## Calculated distance to the site's neighbours, substitution energy and change in volume per atom for point defects in crystals that contain antimony

We calculated the distance to the site's neighbours, substitution energy and change in volume per atom of 17 point defects in crystals that contain antimony. The method was rVV10. The program was the unnamed code. The results are collected in the table below.

| crystal | crystal structure | defect | mean distance to neighbours (Å) | substitution energy (eV) | change in volume (%) |
|---|---|---|---|---|---|
| Sb2S3 | Pnma | Pt-doped, cell of 40 atoms | 2.3450 | 1.015 | -1.33 |
| Sb2Te3 | R-3m | Co-doped, cell of 35 atoms | 2.6848 | 0.947 | -2.29 |
| SbAsSe3 | Pnma | Si-doped, cell of 40 atoms | 2.6869 | 0.812 | -0.64 |
| Ge2Sb2Te5 | P-3m1 | Ir-doped, cell of 36 atoms | 2.7605 | 1.097 | -2.35 |
| Bi2Sb2Te3Se3 | R3m | As-doped, cell of 40 atoms | 2.8083 | 0.804 | -1.30 |
| SbAs3Te6 | P2_1/m | P-doped, cell of 40 atoms | 2.8533 | 0.437 | -0.28 |
| GeBiSb3Se7 | P3m1 | Sn-doped, cell of 48 atoms | 2.9736 | -0.117 | -0.30 |
| BiSb5Te6Se3 | Cm | Zn-doped, cell of 30 atoms | 3.0050 | 0.280 | -1.09 |
| Sb2Te2Se | R-3m | S-doped, cell of 65 atoms | 3.0263 | -0.139 | -0.27 |
| ScGeSbTe4 | R3m | Mg-doped, cell of 28 atoms | 3.0481 | -1.560 | -0.93 |
| AlGe2SbTe5 | P3m1 | Cd-doped, cell of 36 atoms | 3.0605 | 0.356 | 0.56 |
| SbTe | P-3m1 | As-doped, cell of 48 atoms | 3.0721 | 0.365 | -0.61 |
| GaGe2SbTe4Se | P3m1 | Bi-doped, cell of 36 atoms | 3.1682 | -0.188 | 0.68 |
| Bi4Sb2Te9 | C2/m | Sn-doped, cell of 30 atoms | 3.1854 | -0.131 | -0.29 |
| GeSb4Te6S | P-3m1 | Bi-doped, cell of 36 atoms | 3.1914 | -0.229 | 0.45 |
| SnSb2Te4 | R-3m | Bi-doped, cell of 28 atoms | 3.2134 | 0.587 | 0.47 |
| Sn2Sb2Te4S | P-3m1 | Br-doped, cell of 36 atoms | 3.2738 | -0.584 | 0.27 |

Let us start with the distance to the site's neighbours. Br-doped Sn2Sb2Te4S has the largest distance to the site's neighbours in the table, at 3.2738 Å. Pt-doped Sb2S3 has the smallest, at 2.3450 Å. There is a tendency in the table. Crystals with a larger change in volume per atom generally show a larger distance to the site's neighbours. It holds for most crystals, but not necessarily for all. The trend has exceptions, and P-doped SbAs3Te6 and Mg-doped ScGeSbTe4 are one example. P-doped SbAs3Te6 has a larger change in volume per atom than Mg-doped ScGeSbTe4 (-0.28 % versus -0.93 %). Still, the distance to the site's neighbours of P-doped SbAs3Te6 is smaller (2.8533 Å versus 3.0481 Å). The table contains 14 crystals that contain tellurium. For these, the mean distance to the site's neighbours comes to 3.0251 Å. For all others it comes to 2.6685 Å. The defects are neutral. Their energies refer to exchanging atoms with the pure elements.